Calculations with PBE+U in VASP yield the volume per atom, band gap on the k-point mesh and net spin moment per atom for 9 crystals of space group P3m1 that contain oxygen. These values make up the table. Zero stands for any gap under 0.1 eV. The formula alone fixes the mean atomic mass listed in the table.

\begin{tabular}{lrrrr}
\hline
crystal & mean atomic mass (u) & volume per atom (Å³) & gap on the k-point mesh (eV) & net moment per atom (μB) \\
\hline
MnHg4O5 & 94 & 17.6 & 0.0 & 0.00 \\
BaNaVO4 & 39 & 16.0 & 3.7 & 0.00 \\
MgMn4O5 & 32 & 13.7 & 0.1 & 0.00 \\
MnCo4O5 & 37 & 12.6 & 0.4 & 0.20 \\
Sr6Cr5PtO18 & 42 & 12.4 & 0.0 & 0.06 \\
MgZn8CoO10 & 38 & 12.4 & 0.5 & 0.15 \\
YCr3AgO8 & 37 & 12.3 & 0.0 & 0.46 \\
MgZn4Co3O8 & 37 & 12.3 & 0.8 & 0.19 \\
YMn3CuO8 & 34 & 11.6 & 0.0 & 0.69 \\
\hline
\end{tabular}

The volume per atom and the net spin moment per atom broadly run in opposite directions. One exception is MnCo4O5. Its volume per atom of 12.6 Å³ exceeds the 12.4 Å³ of Sr6Cr5PtO18, but its net spin moment per atom (0.20 μB) is larger than that of Sr6Cr5PtO18 (0.06 μB). With a volume per atom of 12.4 Å³, Sr6Cr5PtO18 is close to YCr3AgO8 at 12.3 Å³. Its net spin moment per atom of 0.06 μB, however, lies well apart from the 0.46 μB of YCr3AgO8.